Computed values of band gap, mean nearest-neighbour distance and ionisation energy for films that contain aluminium

For 8 films that contain aluminium, the band gap, mean nearest-neighbour distance and ionisation energy were obtained from PBEsol calculations carried out with VASP, and the results are collected in the following table.

```
crystal	crystal structure	film	band gap (eV)	mean nearest-neighbour distance (Å)	ionisation energy (eV)
AlSb(110)	zinc blende	17.4 Å	0.57	2.6626	4.85
ScAl2GaO6(10-10)	P-3m1	5.4 Å	2.23	1.8538	6.44
Al6SbAs2P3(100)	C2	12.0 Å	0.78	2.3975	5.28
MgAlInO4(11-20)	R3m	4.9 Å	1.73	1.9015	5.65
AlGaInN3(001)	P2_1	14.7 Å	1.61	1.9166	6.15
Al2BAs3(010)	–	11 Å, As at the surface	0.51	2.2242	4.62
AlN(001)	rock salt	6.1 Å	3.27	2.0084	4.94
AlInSbP(11-20)	R3m	6.4 Å	0.28	2.4699	5.07
```

- A larger band gap is usually accompanied by a smaller mean nearest-neighbour distance in this table.
- Not every pair follows the trend. AlN(001), whose band gap is larger than that of MgAlInO4(11-20) (3.27 eV versus 1.73 eV), has a mean nearest-neighbour distance of 2.0084 Å, which is larger than the 1.9015 Å found for MgAlInO4(11-20).
- The mean nearest-neighbour distance is largest for AlSb(110), with 2.6626 Å, and smallest for ScAl2GaO6(10-10), with 1.8538 Å.